## Computed band gaps of crystals that contain indium

The values of band gaps below were calculated, not measured. They cover 15 crystals that contain indium and were obtained with SCAN in VASP 6.6.1. The crystal structures were relaxed beforehand with PBEsol. Unlike the other columns, the mean atomic mass follows from the formula and was not calculated.

| crystal | structure | band gap (eV) | mean atomic mass (u) |
|---|---|---|---|
| InSb | C2/m | 0.0 | 118.3 |
| GaIn3Bi3As | Pmm2 | 0.0 | 139.5 |
| In2Ni3Cu | P-6m2 | 0.0 | 78.2 |
| In3AuP4 | Pmmm | 0.0 | 83.2 |
| GaIn2As3 | P3m1 | 0.0 | 87.4 |
| AlGa2InAs4 | Pm | 0.8 | 72.6 |
| Al2GaIn3P6 | P3m1 | 1.1 | 54.5 |
| AlInAsP | P3m1 | 1.3 | 61.9 |
| Sc3InN4 | C2/m | 1.4 | 38.2 |
| Al2GaIn2P5 | Cm | 1.9 | 50.8 |
| GaInO3 | P6_3/mmc | 2.1 | 46.5 |
| Sc2AlIn2N5 | R3m | 2.2 | 41.7 |
| Sc2GaInO6 | P-6m2 | 2.9 | 37.0 |
| In2SiGeO7 | Cm | 3.1 | 40.2 |
| Al5InN6 | C2/m | 4.1 | 27.8 |

The mean band gap is 2.7 eV among the 3 crystals that contain oxygen. It is 1.1 eV among the others. Sorting by the band gap roughly sorts the crystals by the mean atomic mass in reverse. One exception involves GaInO3 and Sc3InN4. Of the two, GaInO3 has the larger band gap, 2.1 eV to 1.4 eV. Its mean atomic mass, at 46.5 u, is higher than the 38.2 u of Sc3InN4.